## Calculated volume per atom and density for crystals of three elements

The following table covers 10 crystals of three elements and gives their volume per atom and density as calculated with PBE in the unnamed code. The calculations do not produce the mean atomic mass. The formula determines it.

| crystal | structure | volume per atom (Å³) | density (g/cm³) | mean atomic mass (u) |
|---|---|---|---|---|
| LuBeSi4 | F-43m | 22.1 | 3.7 | 49.4 |
| NaScSe2 | P4/nmm | 23.5 | 4.0 | 56.5 |
| CrMo2Ge6 | Fmmm | 15.0 | 8.4 | 75.5 |
| LiSi2B3 | P6/mmm | 17.4 | 1.5 | 15.9 |
| CsRuSe3 | cubic perovskite | 26.6 | 5.9 | 94.2 |
| Ti2SiGe2 | P-3m1 | 16.5 | 5.4 | 53.8 |
| In2GeS2 | I4/mmm | 23.9 | 5.1 | 73.3 |
| Ca2BF | P-3m1 | 18.9 | 2.4 | 27.5 |
| ZrTeBr | P-6m2 | 26.5 | 6.2 | 99.6 |
| Ca2SiN2 | P4/mmm | 23.4 | 1.9 | 27.3 |

The density ranges from 1.5 g/cm³ for LiSi2B3 up to 8.4 g/cm³ for CrMo2Ge6. Crystals with a higher mean atomic mass mostly have a higher density as well. Compare NaScSe2 and Ti2SiGe2. The mean atomic mass of NaScSe2 is higher, 56.5 u against 53.8 u, yet its density of 4.0 g/cm³ is lower than the 5.4 g/cm³ of Ti2SiGe2. The atoms of NaScSe2 are heavier than those of Ti2SiGe2, yet NaScSe2 has the lower density. Its volume per atom of 23.5 Å³ against 16.5 Å³ for Ti2SiGe2 explains this, because density is mean atomic mass over volume per atom. The 3 crystals that contain germanium have a mean density of 6.3 g/cm³, the others 3.7 g/cm³. The densities here are likely slightly low, because PBE usually gives volumes slightly larger than measured ones.